This exercise uses calculated data for 15 crystals of two elements. The table gives densities of states near the Fermi level, obtained with revTPSS in VASP 6.6.1. The crystal structures were relaxed beforehand with PBE. The mean atomic masses require no calculation. They are taken from the formulas.

```
crystal    structure  mean atomic mass (u)  DOS within 0.2 eV of the Fermi level (states/eV per atom)
Co2Mo    cubic Laves                 71.27                                                       1.51
NiRu            P3m1                 79.88                                                       1.45
V3Ge           Pm-3n                 56.36                                                       1.42
CuRh            Pmma                 83.23                                                       1.11
Fe4N           P-43m                 47.48                                                       0.97
FePt         WC type                125.46                                                       0.89
FePt            R-3m                125.46                                                       0.83
Fe3Ni2        P4/mmm                 56.98                                                       0.65
NiTe       NiAs type                 93.15                                                       0.63
MoH         P4_2/mmc                 48.48                                                       0.57
VO2         P4_2/mnm                 27.65                                                       0.48
Ni3Se2           R32                 66.80                                                       0.45
Al7Pt           R-3m                 47.99                                                       0.36
YBi        rock salt                148.94                                                       0.15
SiSn             R3m                 73.40                                                       0.11
```

- Look at the column for the density of states near the Fermi level. Its largest entry, 1.51 states/eV per atom, is that of Co2Mo. Its smallest entry, 0.11 states/eV per atom, is that of SiSn.
- Sorting by the mean atomic mass does not put the density of states near the Fermi level in any clear order. The two quantities appear unrelated here.
- The mean atomic mass hardly separates Fe4N from Al7Pt: 47.48 u against 47.99 u. The density of states near the Fermi level separates them clearly: 0.97 states/eV per atom against 0.36 states/eV per atom.